**Elastic constants C33 of crystals of space group R3m**

For 19 crystals of space group R3m, the table reports elastic constants C33 as obtained from calculations with PBEsol. These calculations were carried out in VASP 6.6.1. Unlike the other columns, the mean atomic mass comes from the formula alone.

<table>
<tr><th>crystal</th><th>C33 (GPa)</th><th>mean atomic mass (u)</th></tr>
<tr><td>TiSi3C4</td><td>454</td><td>22.5</td></tr>
<tr><td>AlGaO3</td><td>377</td><td>28.9</td></tr>
<tr><td>ScAlO3</td><td>307</td><td>24.0</td></tr>
<tr><td>Al3B2As3P2</td><td>224</td><td>38.9</td></tr>
<tr><td>Al2Ga2InP5</td><td>163</td><td>46.3</td></tr>
<tr><td>Si3Sn</td><td>156</td><td>50.7</td></tr>
<tr><td>MgZn2BeS4</td><td>149</td><td>36.5</td></tr>
<tr><td>Al4SbP3</td><td>149</td><td>40.3</td></tr>
<tr><td>Al4InAs3P2</td><td>143</td><td>50.9</td></tr>
<tr><td>Al7Sb2As4P</td><td>132</td><td>54.5</td></tr>
<tr><td>AlTlAsP</td><td>119</td><td>84.3</td></tr>
<tr><td>Al4Sb3P</td><td>116</td><td>63.0</td></tr>
<tr><td>BeCd3SeS3</td><td>110</td><td>65.2</td></tr>
<tr><td>Zn2TeSe</td><td>104</td><td>84.3</td></tr>
<tr><td>PtSn3SeS7</td><td>104</td><td>71.2</td></tr>
<tr><td>MgGaInSe4</td><td>61</td><td>75.0</td></tr>
<tr><td>K4ZnAsP</td><td>44</td><td>46.8</td></tr>
<tr><td>Zn2PI</td><td>32</td><td>72.2</td></tr>
<tr><td>Rb2IBrO6</td><td>31</td><td>47.4</td></tr>
</table>

Of the crystals listed, TiSi3C4 has the highest elastic constant C33, at 454 GPa. The lowest elastic constant C33 belongs to Rb2IBrO6, at 31 GPa. In most cases, a higher mean atomic mass goes with a lower elastic constant C33.

The trend does not hold for AlTlAsP relative to Rb2IBrO6. The mean atomic mass is higher for AlTlAsP (84.3 u) than for Rb2IBrO6 (47.4 u). The elastic constant C33 of AlTlAsP (119 GPa) is nonetheless higher than that of Rb2IBrO6 (31 GPa). Al4Sb3P likewise breaks the pattern relative to K4ZnAsP. It has the higher mean atomic mass of the two, 63.0 u compared with 46.8 u. Its elastic constant C33 is nonetheless higher, 116 GPa compared with 44 GPa.